Crystals that contain mercury: minimum optical phonon frequency and band gap

Here we have 13 crystals that contain mercury, and the table gives their minimum optical phonon frequency and band gap as we calculate them with r2SCAN in the unnamed plane-wave code.

```
crystal	structure	min. optical phonon at Γ (cm⁻¹)	band gap (eV)
HgSO4	F-43m	-140.77	2.3
HgF2	fluorite	191.58	1.5
MgHgTe2	I-42d	25.38	1.2
CaHgSO	P6_3mc	10.24	1.2
CdHg2Te3	C2	21.46	1.1
ZnCdHgSe3	Imm2	23.92	0.5
GaCuHg2S4	I-4	35.51	0.2
TiCu2HgTe4	I-42m	34.56	0.2
Al3Hg	P-6m2	34.87	0.0
Hg3BN3	P4/mmm	29.48	0.0
Hg4Te3Se	P-4m2	12.37	0.0
Hg4TeSe2S	P3m1	14.70	0.0
Cd3HgO4	Pm-3m	77.65	0.0
```

We find no clear link between minimum optical phonon frequency and band gap across this table. If we split the table, the 4 crystals that contain sulfur average -20.08 cm⁻¹ in minimum optical phonon frequency, while the rest average 50.14 cm⁻¹. Look at the phonon frequencies in this table. A negative number here stands for an imaginary frequency, and that tells us the structure is not stable in this form.